**Summary of density, mean nearest-neighbour distance and formation energy for crystals that contain cadmium**

For 10 crystals that contain cadmium, the density, mean nearest-neighbour distance and formation energy were calculated with LDA in Quantum ESPRESSO. The results are given in the following table. Unlike the other columns, the mean atomic mass derives from the chemical formula alone.

```
crystal        structure  density (g/cm³)  mean atomic mass (u)  mean nearest-neighbour distance (Å)  formation energy (eV/atom)
ZnCdNi4O8          F-43m              6.5                    39                                1.932                       −1.17
ZrCdO3               R-3              6.6                    50                                2.067                       −2.76
BaCd3F8            Pm-3m              6.2                    52                                2.355                       −2.71
BaCd3O4            Pm-3m              7.6                    67                                2.449                       −1.44
Cd2HgCl6            Immm              5.0                    71                                2.526                       −0.96
CdS          zinc blende              5.0                    72                                2.492                       −0.67
CdS              WC type              6.1                    72                                2.702                       −0.39
LiCdPdSn           F-43m              8.7                    86                                2.775                       −0.50
Zn3CdTe2Se2         P3m1              5.8                    90                                2.506                       −0.44
CdSb                Pbca              7.1                   117                                2.767                        0.00
```

At 0.00 eV/atom, the formation energy of CdSb is the highest in this set. That of ZrCdO3, at −2.76 eV/atom, is the lowest. The data indicate that formation energy and mean atomic mass tend to increase together. A higher formation energy is mostly accompanied by a higher mean atomic mass. The tendency is not followed by ZnCdNi4O8 and BaCd3F8. Here ZnCdNi4O8 has the higher formation energy, −1.17 eV/atom compared with −2.71 eV/atom, while its mean atomic mass of 39 u is lower than the value of 52 u for BaCd3F8. A mean formation energy of −1.79 eV/atom is obtained for the 3 crystals that contain oxygen, against −0.81 eV/atom for all others.